# Table of substitution energy, change in volume per atom, distance to the site's neighbours and maximum gap near the Fermi level for platinum-doped crystals

We calculated the substitution energy, change in volume per atom, distance to the site's neighbours and maximum gap near the Fermi level of 8 platinum-doped crystals with HSE06 in the unnamed code. The table collects the results.

| crystal | crystal structure | defect | substitution energy (eV) | change in volume (%) | mean distance to neighbours (Å) | max. gap near the Fermi level (eV) |
|---|---|---|---|---|---|---|
| SiO2 | P4_2/mnm | Pt-doped, cell of 48 atoms | 7.72 | 2.4 | 1.9325 | 5.08 |
| GeO2 | P4_2/mnm | Pt-doped, cell of 24 atoms | 3.61 | 2.1 | 1.9672 | 3.54 |
| LiNb3O8 | Cmcm | Pt-doped, cell of 48 atoms | 5.23 | −0.3 | 1.9786 | 2.70 |
| PbTiO3 | P4mm | Pt-doped, cell of 30 atoms | 9.11 | −5.1 | 1.9885 | 3.30 |
| ZrO2 | P4_2/nmc | Pt-doped, cell of 48 atoms | 10.34 | 1.7 | 1.9958 | 4.10 |
| Ge3N4 | P6_3/m | Pt-doped, cell of 28 atoms | 5.39 | −0.2 | 2.0001 | 1.58 |
| Ni2SiO4 | spinel | Pt-doped, cell of 28 atoms | 4.99 | 3.7 | 2.2208 | 2.33 |
| CdSiP2 | I-42d | Pt-doped, cell of 40 atoms | 0.28 | −1.7 | 2.3632 | 1.15 |

Where the distance to the site's neighbours is larger, the maximum gap near the Fermi level is mostly smaller. One exception is Pt-doped ZrO2, whose distance to the site's neighbours (1.9958 Å) is larger than that of Pt-doped LiNb3O8 (1.9786 Å) while its maximum gap near the Fermi level (4.10 eV) is larger than that of Pt-doped LiNb3O8 (2.70 eV).